Calculated layer spacing, band gap, energy above the bulk and mean nearest-neighbour distance of sheets that contain gallium

Each row of the table is one of 6 sheets that contain gallium, and the columns give its layer spacing, band gap, energy above the bulk and mean nearest-neighbour distance. The numbers were calculated in the unnamed plane-wave code with r2SCAN+D3(BJ).

```
crystal	form	layer spacing (Å)	band gap (eV)	energy above the bulk (J/m²)	mean nearest-neighbour distance (Å)
GaInSe2	3 layers	4.99	1.46	0.370	2.51
GaS	3 layers	7.75	2.18	0.273	2.33
GaIn5Se6	2 layers	8.40	1.51	0.263	2.59
Ga4Se3S	4 layers	7.99	1.75	0.258	2.41
AlGaTe2	2 layers	8.61	1.71	0.246	2.57
GaInTe2	2 layers	8.77	1.17	0.245	2.68
```

The layer spacing and the energy above the bulk mostly move in opposite directions: a larger layer spacing usually comes with a lower energy above the bulk. Compare GaIn5Se6 with Ga4Se3S. Although GaIn5Se6 has the larger layer spacing (8.40 Å, against 7.99 Å), its energy above the bulk of 0.263 J/m² is higher than the 0.258 J/m² of Ga4Se3S. Of the crystals listed, GaInTe2 has the largest layer spacing (8.77 Å) and GaInSe2 the smallest (4.99 Å).